Gap between filled and empty levels and defect formation energy for a set of point defects in crystals that contain tellurium

This table contains the gap between filled and empty levels and defect formation energy of 9 point defects in crystals that contain tellurium. All values were obtained from calculations with PBE in GPAW 26.7.0.

```
crystal      crystal structure                                                defect  gap between filled and empty levels (eV)  defect formation energy (eV)
MgTe                  wurtzite                          Mg vacancy, cell of 35 atoms                                      0.00                         3.994
Zn4TeSe3                 P-43m                   Zn-on-Se antisite, cell of 32 atoms                                      0.98                         3.190
Cd5Te3Se2                   Cm     Cd-on-Te antisite (site 3 of 3), cell of 30 atoms                                      0.23                         2.778
CdTe               zinc blende                          Cd vacancy, cell of 31 atoms                                      0.00                         2.496
SnPbTeS                    R3m                          Te vacancy, cell of 27 atoms                                      0.00                         1.940
BiSb3Te3Se3                 P1  Te vacancy (next to 1 Bi and 2 Sb), cell of 29 atoms                                      0.21                         1.174
Cu2HgSiTe4               I-42m                          Hg vacancy, cell of 31 atoms                                      0.00                         0.928
BiSbTe2Se                    –            Bi-on-Sb antisite, sheet, cell of 20 atoms                                      0.76                        -0.280
Cd2TeSe                   P3m1                   Se-on-Te antisite, cell of 36 atoms                                      0.20                        -0.351
```

Averaged over the 5 crystals that contain selenium, the gap between filled and empty levels is 0.48 eV. For the others, the mean is 0.00 eV. There is no evident relation in this table between the gap between filled and empty levels of a crystal and its defect formation energy. All defects are neutral, and their energies refer to the exchange of atoms with the pure elements.